Mean nearest-neighbour distance, formation energy and density of crystals of space group R3 that contain nitrogen

Listed below are mean nearest-neighbour distance, formation energy and density of 11 crystals of space group R3 that contain nitrogen. All values were calculated with PET-OMat-S using UPET.

| crystal | mean nearest-neighbour distance (Å) | formation energy (eV/atom) | density (g/cm³) |
|---|---|---|---|
| CrW3Mo2N6 | 2.129 | −0.39 | 12.369 |
| Cr2W3MoN6 | 2.119 | −0.40 | 12.116 |
| CrAlMo4N6 | 2.082 | −0.50 | 7.886 |
| Ga3AsN2 | 2.070 | −0.17 | 5.654 |
| CrWN2 | 2.067 | −0.42 | 11.824 |
| Sc2AlN3 | 2.007 | −1.60 | 3.484 |
| TaNb5N6 | 1.997 | −0.73 | 7.518 |
| Ge4P5N3 | 1.932 | 0.24 | 4.585 |
| Si3Pb3N8 | 1.846 | 0.21 | 7.324 |
| Si3Sn3N8 | 1.816 | −0.26 | 5.257 |
| Si3Ge3N8 | 1.774 | −0.54 | 4.602 |

The highest density is that of CrW3Mo2N6, at 12.369 g/cm³, and the lowest is that of Sc2AlN3, at 3.484 g/cm³. Broadly, mean nearest-neighbour distance rises with density. Si3Pb3N8 and Sc2AlN3 go against this tendency. The density of Si3Pb3N8 is 7.324 g/cm³ and that of Sc2AlN3 is 3.484 g/cm³, but the mean nearest-neighbour distance of Si3Pb3N8, 1.846 Å, is smaller than that of Sc2AlN3, 2.007 Å. TaNb5N6 and Ga3AsN2 are also an exception: TaNb5N6 has the higher density (7.518 g/cm³ against 5.654 g/cm³), yet its mean nearest-neighbour distance is smaller (1.997 Å against 2.070 Å). The density averages 12.103 g/cm³ among the 3 crystals that contain tungsten and 5.789 g/cm³ among the rest.